The elastic constant C12, Young's modulus and elastic constant C11 of 6 crystals of space group P3_221 are collected here. Each value is the result of a calculation with r2SCAN in VASP.

| crystal | C12 (GPa) | Young's modulus (GPa) | C11 (GPa) |
|---|---|---|---|
| Te | 5.4 | 28 | 21 |
| HgTe | 3.1 | 24 | 25 |
| HgSe | 5.7 | 26 | 28 |
| HgS | 7.6 | 28 | 29 |
| GeO2 | 25.9 | 65 | 64 |
| SiO2 | 7.9 | 96 | 86 |

SiO2 has the highest elastic constant C11 in the table, 86 GPa. The lowest elastic constant C11 belongs to Te, at 21 GPa. The elastic constant C11 mostly follows the elastic constant C12. A higher elastic constant C12 usually comes with a higher elastic constant C11. Not every crystal fits. Te has the higher elastic constant C12 (5.4 GPa, against 3.1 GPa for HgTe) but the lower elastic constant C11 (21 GPa, against 25 GPa). Crystals that contain mercury, 3 in all, average 27 GPa in elastic constant C11, against 57 GPa for the rest.